Effective electron mass, minimum direct gap and effective hole mass for a set of crystals that contain selenium

Below are calculated values of the effective electron mass, minimum direct gap and effective hole mass for 7 crystals that contain selenium. The method is PBEsol, and the program is Quantum ESPRESSO. These calculations start from structures relaxed with PBE. The column with the mean atomic mass is not a computed result. It is derived from the formula.

| crystal | mean atomic mass (u) | electron mass (mₑ) | minimum direct gap (eV) | hole mass (mₑ) |
|---|---|---|---|---|
| BaHgPbSe3 (P-6) | 130.3 | 0.63 | 1.0 | 0.9 |
| Be3Cd3Se5S (P3m1) | 65.9 | 0.14 | 0.8 | 0.4 |
| BeCd2HgSe4 (Pm) | 93.8 | 0.05 | 0.3 | 0.1 |
| MgPbTeSe (P3m1) | 109.5 | 0.38 | 1.8 | 0.5 |
| MgZnSe2 (P-4m2) | 61.9 | 0.13 | 1.6 | 0.3 |
| BaPbSeS (R3m) | 113.9 | 0.25 | 1.6 | 0.4 |
| MgZnSeS (P3m1) | 50.2 | 0.17 | 1.5 | 0.5 |

Most crystals with a larger effective hole mass also have a larger effective electron mass. The rule is not strict. MgZnSeS and BaPbSeS go against this tendency. The effective hole mass of MgZnSeS is larger, 0.5 mₑ against 0.4 mₑ. Yet its effective electron mass is smaller, 0.17 mₑ against 0.25 mₑ.